We report the substitution energy, change in volume per atom and distance to the site's neighbours of 10 point defects in crystals that contain silicon, calculated at the SevenNet-l3i5 level with SevenNet 0.13.0.

```json
[
  {"crystal": "Co4Si3Ge", "crystal structure": "R3", "defect": "Ni-doped, cell of 32 atoms", "substitution energy (eV)": 0.27, "change in volume (%)": 0.294, "mean distance to neighbours (Å)": 2.58},
  {"crystal": "Ni2PdPtSi4", "crystal structure": "Pm", "defect": "Co-doped, cell of 32 atoms", "substitution energy (eV)": 0.28, "change in volume (%)": -1.685, "mean distance to neighbours (Å)": 2.51},
  {"crystal": "MoSi2", "crystal structure": "I4/mmm", "defect": "Ta-doped, cell of 27 atoms", "substitution energy (eV)": 0.34, "change in volume (%)": 1.173, "mean distance to neighbours (Å)": 2.66},
  {"crystal": "WSiGe", "crystal structure": "C2/m", "defect": "As-doped, cell of 36 atoms", "substitution energy (eV)": 0.60, "change in volume (%)": 0.072, "mean distance to neighbours (Å)": 2.72},
  {"crystal": "Si2GeSn", "crystal structure": "P3m1", "defect": "Pb-doped, cell of 36 atoms", "substitution energy (eV)": 0.75, "change in volume (%)": 0.701, "mean distance to neighbours (Å)": 2.68},
  {"crystal": "SiGeN2O", "crystal structure": "Cc", "defect": "F-doped, cell of 30 atoms", "substitution energy (eV)": 0.83, "change in volume (%)": 2.823, "mean distance to neighbours (Å)": 2.08},
  {"crystal": "Li4SiO4", "crystal structure": "P-1", "defect": "F-doped, cell of 36 atoms", "substitution energy (eV)": 1.04, "change in volume (%)": 1.971, "mean distance to neighbours (Å)": 1.83},
  {"crystal": "SiC", "crystal structure": "wurtzite", "defect": "P-doped, cell of 48 atoms", "substitution energy (eV)": 1.41, "change in volume (%)": 2.413, "mean distance to neighbours (Å)": 2.19},
  {"crystal": "Si3N4", "crystal structure": "I-43d", "defect": "Ce-doped, cell of 56 atoms", "substitution energy (eV)": 1.75, "change in volume (%)": 3.318, "mean distance to neighbours (Å)": 2.19},
  {"crystal": "SiO2", "crystal structure": "P6_322", "defect": "H-doped, cell of 36 atoms", "substitution energy (eV)": 5.48, "change in volume (%)": -0.884, "mean distance to neighbours (Å)": 1.51}
]
```

Crystals with a higher substitution energy tend to have a smaller distance to the site's neighbours. As-doped WSiGe and Ni-doped Co4Si3Ge go against this trend: As-doped WSiGe has the higher substitution energy of the two (0.60 eV against 0.27 eV), yet its distance to the site's neighbours is larger (2.72 Å against 2.58 Å). Likewise, Pb-doped Si2GeSn combines a higher substitution energy than Co-doped Ni2PdPtSi4 (0.75 eV compared with 0.28 eV) with a distance to the site's neighbours that is larger (2.68 Å compared with 2.51 Å). The defects are neutral, and their energies refer to atoms exchanged with the pure elements.